### Crystals of two elements: density, volume per atom and maximum atomic spin moment

Below you'll find the density, volume per atom and maximum atomic spin moment of 10 crystals of two elements. Everything was calculated in VASP 6.6.1 at the r2SCAN+rVV10 level. The mean atomic mass is fixed by the formula alone and isn't an output of the calculations.

| crystal | density (g/cm³) | volume per atom (Å³) | mean atomic mass (u) | max. spin moment of an atom (μB) |
|---|---|---|---|---|
| MnAg (CsCl type) | 8.2 | 16.40 | 81.4 | 4.157 |
| MnCl3 (R-3) | 3.0 | 22.61 | 40.3 | 3.883 |
| Mn3Sn (Cu3Au type) | 7.2 | 16.37 | 70.9 | 3.700 |
| FeCl2 (R-3m) | 3.4 | 20.57 | 42.2 | 3.610 |
| FeSe (rock salt) | 6.3 | 17.83 | 67.4 | 3.557 |
| FeI2 (CdI2 type) | 5.5 | 31.10 | 103.2 | 3.506 |
| CrCl3 (R-3) | 3.0 | 21.91 | 39.6 | 2.956 |
| FeNi (P4/mmm) | 8.6 | 11.05 | 57.3 | 2.900 |
| NiO (rock salt) | 6.8 | 9.11 | 37.3 | 1.693 |
| NiBr2 (R-3m) | 5.2 | 23.39 | 72.8 | 1.506 |

Density and volume per atom mostly pull in opposite directions in this table. FeI2 and CrCl3 don't follow the trend. The density of FeI2 is 5.5 g/cm³, that of CrCl3 3.0 g/cm³, yet FeI2 has the larger volume per atom: 31.10 Å³ against 21.91 Å³. The average atom in FeI2 weighs 103.2 u, while in CrCl3 it weighs 39.6 u. Since density is mean atomic mass divided by volume per atom, FeI2 ends up denser despite its larger volume per atom.